## Computed bulk modulus, mean nearest-neighbour distance and Young's modulus for a set of crystals of space group P-6m2

This table gives bulk modulus, mean nearest-neighbour distance and Young's modulus for 10 crystals of space group P-6m2. The values are not measured. They were calculated with PET-OMat-S, using UPET 0.3.1.

```
crystal      bulk modulus (GPa)  mean nearest-neighbour distance (Å)  Young's modulus (GPa)
Zr2Ta2VN5                 278.3                               2.2098                  434.5
AlCo6W                    193.1                               2.4933                  230.7
Mn3Pd                      29.6                               2.4911                  128.0
Ni6AuHg                   167.8                               2.5288                  120.5
Sc2InBi3                   43.0                               3.0426                   10.6
Cd2Ni6HgPb3                94.2                               2.6620                  102.9
TiTa2Nb2N5                309.7                               2.2196                  505.5
MgCo6Si2Ge4               160.9                               2.4134                  214.9
InCu9Sn2                   85.6                               2.5790                   41.2
Ti4ZnGeC2                 131.7                               2.2899                  206.3
```

In general, the Young's modulus is lower where the mean nearest-neighbour distance is larger, although there are exceptions. Compare AlCo6W and Ti4ZnGeC2. AlCo6W has the larger mean nearest-neighbour distance, 2.4933 Å against 2.2899 Å. Its Young's modulus, however, is higher: 230.7 GPa against 206.3 GPa. Among these crystals, the mean nearest-neighbour distance ranges from 2.2098 Å for Zr2Ta2VN5 to 3.0426 Å for Sc2InBi3.